Point defects in crystals that contain nickel: substitution energy, change in volume per atom, density of states near the Fermi level and distance to the site's neighbours

The following values of the substitution energy, change in volume per atom, density of states near the Fermi level and distance to the site's neighbours refer to 6 point defects in crystals that contain nickel and were obtained from r2SCAN calculations performed with the unnamed code.

```
crystal	crystal structure	defect	substitution energy (eV)	change in volume (%)	DOS within 0.4 eV of the Fermi level (states/eV per atom)	mean distance to neighbours (Å)
Ti3Co2NiSi3	Amm2	Hf-doped, cell of 36 atoms	0.14	0.98	0.649	2.845
Al5Ni3	C2/m	Ga-doped, cell of 32 atoms	0.31	0.00	0.375	2.645
CoNi3MoSi7	R3m	Sn-doped, cell of 36 atoms	1.32	2.36	0.407	2.473
AlGa8Ni6	R-3	Ge-doped, cell of 30 atoms	0.47	0.02	0.262	2.391
ZrNi2Si2	I4/mmm	Fe-doped, cell of 25 atoms	0.96	-0.12	0.565	2.248
ThNi2B2C	I4/mmm	Co-doped, cell of 30 atoms	0.27	-0.20	0.495	2.066
```

Taken as a whole, the data suggest that a larger distance to the site's neighbours is usually accompanied by a larger change in volume per atom. Hf-doped Ti3Co2NiSi3 and Sn-doped CoNi3MoSi7 illustrate that the relation is not strict: Hf-doped Ti3Co2NiSi3 has the larger distance to the site's neighbours of the two (2.845 Å against 2.473 Å), yet the smaller change in volume per atom (0.98 % against 2.36 %).

These are neutral defects. Their energies are referenced to atoms exchanged with the pure elements.